The table below lists the calculated mean nearest-neighbour distance and formation energy of 16 crystals of two elements, obtained with HSE06 in the unnamed plane-wave code.

```
crystal	structure	mean nearest-neighbour distance (Å)	formation energy (eV/atom)
Lu3N2	R-3m	2.34	-1.433
In2Pt	antifluorite	2.77	-0.631
NbC	WC type	2.26	-0.216
Ta3Mo2	R-3m	2.74	-0.202
In2Ru	P4/mmm	2.73	-0.195
In3Au2	P-3m1	2.84	-0.191
VGe2	I4/mmm	2.62	-0.132
TaMo3	Fm-3m	2.75	-0.120
HgSe	rock salt	2.87	-0.099
Hf2Co	I4/mcm	2.68	-0.066
SiGe	P3m1	2.40	0.024
SnSb	rock salt	3.06	0.045
RuMo	Pmma	2.65	0.098
InSb	Pmna	3.03	0.103
CoSn2	I4/mcm	2.70	0.171
Cr2Al	I4/mmm	2.43	0.537
```

Among these crystals, SnSb has the largest mean nearest-neighbour distance at 3.06 Å, while NbC has the smallest at 2.26 Å. Knowing the mean nearest-neighbour distance of a crystal here tells us little about its formation energy.